## Table of Poisson's ratio, formation energy and transverse speed of sound for crystals that contain yttrium

I calculated Poisson's ratio, formation energy and transverse speed of sound for 19 crystals that contain yttrium with PET-OMAD-S, using UPET. The results are collected in the table below.

```
crystal               Poisson's ratio  formation energy (eV/atom)  transverse speed of sound (km/s)
La3YS4 (Pm-3m)                   0.32                       −2.06                             2.305
YSe (rock salt)                  0.36                       −1.86                             1.996
La2YSe3 (Immm)                   0.37                       −1.86                             1.720
LaY2Se3 (Immm)                   0.35                       −1.85                             1.988
Y9Sc2InN12 (C2/m)                0.22                       −1.72                             4.407
YSc2AlN4 (P4/mmm)                0.19                       −1.71                             5.492
Y2Sc2InN5 (C2/m)                 0.23                       −1.52                             4.349
Na3YIn2S6 (C2/m)                 0.25                       −1.22                             2.760
Li2YSbSe4 (P2/m)                 0.24                       −1.18                             2.262
YSc2In2N5 (Amm2)                 0.24                       −1.08                             4.170
YBi (rock salt)                  0.26                       −0.97                             2.012
YSi (Cmcm)                       0.22                       −0.93                             3.634
YSc2In3N6 (P3m1)                 0.26                       −0.90                             3.833
YGa2 (P6/mmm)                    0.20                       −0.71                             2.938
YVB4 (Pmmm)                      0.20                       −0.63                             5.286
YGa4InN6 (Cm)                    0.32                       −0.60                             3.237
LaYRu6B4 (P6/mmm)                0.33                       −0.42                             3.033
YZnPb (half-Heusler)             0.40                       −0.32                             1.225
YNbV5Sn6 (Cmm2)                  0.23                       −0.30                             3.184
```

In this table, knowing the transverse speed of sound of a crystal tells me little about its formation energy. For the 4 crystals that contain selenium, the formation energy averages −1.69 eV/atom. For all other crystals in the table it averages −1.01 eV/atom.

Although the transverse speed of sound of La3YS4 (2.305 km/s) is close to that of Li2YSbSe4 (2.262 km/s), their formation energies differ clearly, at −2.06 eV/atom and −1.18 eV/atom. I find the highest formation energy for YNbV5Sn6 (−0.30 eV/atom) and the lowest for La3YS4 (−2.06 eV/atom). I note that calculations like these cannot tell which of the crystals can be made. Some of them exist only on paper.